**Results for crystals that contain nickel: volume per atom and formation energy**

For 8 crystals that contain nickel, volume per atom and formation energy were calculated with PBEsol in SIESTA 5.4.2 and are given in the table. The mean atomic mass came from the formula, not from the calculations.

| crystal | mean atomic mass (u) | volume per atom (Å³) | formation energy (eV/atom) |
|---|---|---|---|
| ZrNi2 (cubic Laves) | 69.5 | 13.363 | -0.43 |
| InNi (P6/mmm) | 86.8 | 17.007 | -0.14 |
| SrNiF6 (R-3m) | 32.5 | 11.787 | -2.67 |
| NiCu4Ag (Cm) | 70.1 | 12.072 | 0.11 |
| Al4NiPt3 (R3) | 94.0 | 13.992 | -0.94 |
| NiCu2Ag (F-43m) | 73.4 | 12.503 | 0.18 |
| NiTeSe (P3m1) | 88.4 | 19.952 | -0.20 |
| Ti4Ni4PtSiGe2 (Pm) | 66.2 | 13.699 | -0.70 |

Where the volume per atom was larger, the mean atomic mass was mostly higher too. The comparison of Ti4Ni4PtSiGe2 with NiCu4Ag ran the other way. With 13.699 Å³ against 12.072 Å³, Ti4Ni4PtSiGe2 had the larger volume per atom, yet its mean atomic mass of 66.2 u was lower than the 70.1 u of NiCu4Ag. At the top of the range in volume per atom stood NiTeSe with 19.952 Å³, and at the bottom SrNiF6 with 11.787 Å³.